# Defect formation energy and gap between filled and empty levels of point defects in crystals that contain aluminium

Here are 13 point defects in crystals that contain aluminium with their defect formation energy and gap between filled and empty levels. The values were calculated with r2SCAN, using VASP 6.6.1.

```
crystal      crystal structure                                                     defect  defect formation energy (eV)  gap between filled and empty levels (eV)
YSc3AlN5                    Cm           Y-on-Sc antisite (site 1 of 3), cell of 30 atoms                          0.99                                       0.6
AlGa2Sb3                  P3m1                 Ga vacancy (site 1 of 2), cell of 23 atoms                          2.36                                       0.0
Sc2AlN3                   Cmcm                        Sc-on-Al antisite, cell of 24 atoms                         -1.89                                       0.7
AlIn2Sb3                  P3m1       Sb vacancy (next to 1 Al and 3 In), cell of 23 atoms                          2.64                                       0.0
InAlSb2                  P-4m2                               Al vacancy, cell of 31 atoms                          2.95                                       0.0
Al4Ga2Sb5As               P3m1          Ga-on-Al antisite (site 3 of 4), cell of 36 atoms                          0.29                                       0.4
NbAlO4                    Pbcn                           O interstitial, cell of 49 atoms                          2.65                                       3.0
GaAlAs2                   P3m1                 As vacancy (site 2 of 6), cell of 35 atoms                          3.75                                       0.0
Al5AsP4                   Imm2  P-on-Al antisite (next to 2 As and 2 P), cell of 30 atoms                          3.33                                       0.2
AlIn3P4                  P-43m                        In-on-Al antisite, cell of 32 atoms                          0.71                                       1.6
Al3Ga2In3N8               P3m1          Al-on-Ga antisite (site 2 of 2), cell of 48 atoms                         -1.93                                       0.8
Li3Al2GaO6                C2/m                  O vacancy (site 2 of 2), cell of 47 atoms                          6.49                                       4.4
AlGa5As2N4                P3m1                          Al interstitial, cell of 37 atoms                          1.00                                       0.0
```

The gap between filled and empty levels does not follow the defect formation energy in any obvious way in this set. If you separate out the 4 crystals that contain nitrogen, their mean defect formation energy is -0.46 eV, compared with 2.80 eV for the rest.

Each defect is neutral, and its energy is counted relative to the pure elements for any atoms added or removed.